This brief covers 19 crystals of four elements. The density and volume per atom in the table come from my GFN1-xTB calculations in tblite. Mean atomic masses come from the chemical formulas and are not part of the computed results.

```
crystal      structure  density (g/cm³)  volume per atom (Å³)  mean atomic mass (u)
In4SbAs2P         Aem2             5.44                  29.1                 95.23
AlGaIn2As4        P3m1             5.26                  24.7                 78.25
Si2Ge4SnPb         I-4             5.35                  26.1                 84.07
GaInAsP             C2             4.95                  24.4                 72.61
Al6GaInAs8          P1             4.41                  22.3                 59.11
In6As4PN          Pmm2             5.65                  25.3                 86.13
In4SbAsP2           C2             5.21                  28.6                 89.74
Ga7SbAs7P           Cm             5.16                  23.5                 72.83
Al3InAs2P2          C2             3.76                  22.5                 50.94
Al2GaAsP2         P3m1             3.29                  21.9                 43.43
TaNb2Si9C12       P31m             4.43                  11.9                 31.82
Ga3In4AsN6         R3m             6.13                  16.0                 59.10
Al6SbAs2P3          C2             3.32                  21.9                 43.87
AlGa4As4N          R3m             4.84                  21.3                 61.96
AlInAsP         Pmn2_1             4.37                  23.5                 61.92
Al4GaSbAs4         R3m             4.33                  23.0                 59.91
GaInAsP            R3m             4.94                  24.4                 72.61
Si3GeSnC5       C222_1             4.70                  11.8                 33.56
Si2Ge3Sn6Pb         C2             5.61                  29.4                 99.46
```

The density is highest for Ga3In4AsN6 and lowest for Al2GaAsP2, at 6.13 g/cm³ and 3.29 g/cm³ respectively. Where the density is higher, the mean atomic mass is usually higher too. I note an exception in Ga3In4AsN6 and Ga7SbAs7P. The density is 6.13 g/cm³ for Ga3In4AsN6 and 5.16 g/cm³ for Ga7SbAs7P, and the mean atomic mass is 59.10 u and 72.83 u, so the mean atomic mass of Ga3In4AsN6 is lower. Ga7SbAs7P is the less dense crystal despite its heavier atoms. The reason is its volume per atom, 23.5 Å³ compared with 16.0 Å³ for Ga3In4AsN6, which more than offsets the extra mass. The density hardly differs between Al6GaInAs8 (4.41 g/cm³) and TaNb2Si9C12 (4.43 g/cm³), while the mean atomic mass does, at 59.11 u against 31.82 u. The crystals that contain aluminium, 8 in number, average 4.20 g/cm³ in density, while the rest average 5.23 g/cm³.